Change in volume per atom, distance to the site's neighbours and density of states near the Fermi level for a set of point defects in crystals that contain zirconium

For 10 point defects in crystals that contain zirconium, the change in volume per atom, distance to the site's neighbours and density of states near the Fermi level given below were obtained from PBE calculations carried out in GPAW 26.7.0.

```
crystal     crystal structure                      defect  change in volume (%)  mean distance to neighbours (Å)  DOS within 0.4 eV of the Fermi level (states/eV per atom)
ZrW2              cubic Laves                      25% Sc                  -0.3                            3.202                                                       0.60
ZrTaC2                   R-3m  Hf-doped, cell of 28 atoms                  -0.2                            2.319                                                       0.28
ZrTaAlC                 P-3m1                      25% Pb                   2.5                            3.176                                                       0.40
ZrHfC2                   R-3m                     12.5% F                   0.8                            2.442                                                       0.25
BaZrAl4Ge4               P2/m                      25% In                   4.7                            2.731                                                       0.43
Zr3Ti4NbN8                 Pm                     12.5% S                   7.0                            2.499                                                       0.38
Zr2Hf3C5                 R-3m  Sc-doped, cell of 30 atoms                   0.0                            2.354                                                       0.17
ZrGa2                    Cmmm                    6.25% Zn                  -0.2                            2.911                                                       0.39
ZrN                 NiAs type                       25% C                   2.1                            2.297                                                       0.28
ZrNbC2                   R-3m                    14.3% Sc                  -0.4                            2.323                                                       0.30
```

With 3.202 Å, ZrW2 with 25% Sc has the largest distance to the site's neighbours of all entries, whereas the distance to the site's neighbours of ZrN with 25% C, 2.297 Å, is the smallest. A larger distance to the site's neighbours is, for most entries, accompanied by a higher density of states near the Fermi level.

One exception concerns Sc-doped Zr2Hf3C5 and ZrN with 25% C. The distance to the site's neighbours is larger for Sc-doped Zr2Hf3C5 (2.354 Å) than for ZrN with 25% C (2.297 Å), whereas the density of states near the Fermi level is lower for Sc-doped Zr2Hf3C5 (0.17 states/eV per atom) than for ZrN with 25% C (0.28 states/eV per atom). ZrW2 with 25% Sc and ZrTaAlC with 25% Pb have nearly the same distance to the site's neighbours (3.202 Å and 3.176 Å) but clearly different densities of states near the Fermi level (0.60 states/eV per atom and 0.40 states/eV per atom).